The following table gives 11 crystals that contain cadmium together with their mean nearest-neighbour distance, density and formation energy, as obtained from MACE-MPA-0 calculations run in MACE 0.3.16.

| crystal | mean nearest-neighbour distance (Å) | density (g/cm³) | formation energy (eV/atom) |
|---|---|---|---|
| MgCdC2O6 (R-3) | 1.484 | 3.970 | −1.8742 |
| MgCdSe2 (P3m1) | 2.631 | 4.256 | −0.9465 |
| Li2CdGeO4 (Pmn2_1) | 1.890 | 4.432 | −1.9067 |
| ZnCdSeS (R3m) | 2.488 | 4.826 | −0.6940 |
| Cd3TeSe2 (Cmc2_1) | 2.727 | 5.330 | −0.5804 |
| MgGa3InCdO8 (R3m) | 2.041 | 5.844 | −1.9567 |
| Cd2SeS (C2/m) | 2.759 | 6.255 | −0.4973 |
| CdSnSe2 (R-3m) | 2.928 | 6.264 | −0.4649 |
| Mn2Cd2AsP (P4mm) | 2.512 | 7.207 | −0.1019 |
| Cd4Hg2Se3S3 (P-3m1) | 2.808 | 7.236 | −0.3100 |
| ZnCdO2 (Pmmm) | 2.212 | 7.321 | −1.2535 |

CdSnSe2 stands out with the largest mean nearest-neighbour distance in the table (2.928 Å), while the smallest mean nearest-neighbour distance belongs to MgCdC2O6 (1.484 Å). As a rule, though not without exceptions, the crystals whose formation energy is higher also have a larger mean nearest-neighbour distance. Mn2Cd2AsP and Cd2SeS are an example that does not fit. Although the formation energy of Mn2Cd2AsP is higher (−0.1019 eV/atom, versus −0.4973 eV/atom for Cd2SeS), its mean nearest-neighbour distance is smaller (2.512 Å, versus 2.759 Å). Comparing MgCdC2O6 with MgGa3InCdO8 gives another counterexample. The formation energy of MgCdC2O6, at −1.8742 eV/atom, is higher than the −1.9567 eV/atom of MgGa3InCdO8, whereas its mean nearest-neighbour distance, at 1.484 Å, is smaller than the 2.041 Å found for MgGa3InCdO8.

Calculations of this kind do not tell us whether all of these crystals can actually be made, and some of them exist only on paper.